### Maximum atomic spin moment and volume per atom, crystals that contain bismuth

Below are maximum atomic spin moment and volume per atom of 19 crystals that contain bismuth. All values were calculated with PBE+U in VASP.

| crystal | structure | max. spin moment of an atom (μB) | volume per atom (Å³) |
|---|---|---|---|
| BaV2Bi2O9 | Cmc2_1 | 0.00 | 16.1 |
| Al7CoBi4O18 | P2 | 0.00 | 12.3 |
| Na4Co3BiO8 | R-3m | 2.56 | 11.7 |
| Mn2Ga2Bi2O9 | Pbam | 3.84 | 14.1 |
| Ni2AgBiO4 | C2/m | 1.78 | 15.4 |
| Co2BiNO6 | Cmcm | 2.68 | 12.0 |
| Mg2CoBiO6 | Cmcm | 2.39 | 13.2 |
| Cr2Bi2O7 | Fd-3m | 3.73 | 13.8 |
| BaCr2Bi2O7 | C2 | 2.85 | 18.5 |
| Na2Cr3BiO8 | R-3m | 2.94 | 12.7 |
| CrBiSbO5 | P-1 | 2.92 | 14.3 |
| Li2CoBiO4 | Cm | 2.76 | 11.2 |
| FeBi3O6 | P31c | 4.13 | 15.9 |
| Co5BiO8 | R-3m | 2.69 | 11.6 |
| V4Bi2O9 | Pbam | 1.92 | 14.5 |
| Fe2BiSb2O7 | P2_1 | 4.25 | 13.9 |
| FeBiO2F2 | C2/c | 4.35 | 14.5 |
| NaCo4BiO7 | Cmc2_1 | 2.65 | 13.7 |
| RbNiBiF6 | Imma | 1.83 | 19.3 |

For BaV2Bi2O9 and FeBi3O6, volume per atom nearly matches (16.1 Å³ vs 15.9 Å³), but maximum atomic spin moment does not (0.00 μB vs 4.13 μB). Between volume per atom and maximum atomic spin moment the table shows no evident link. Maximum atomic spin moment averages 4.24 μB over the 3 crystals that contain iron and 2.35 μB over the remaining ones.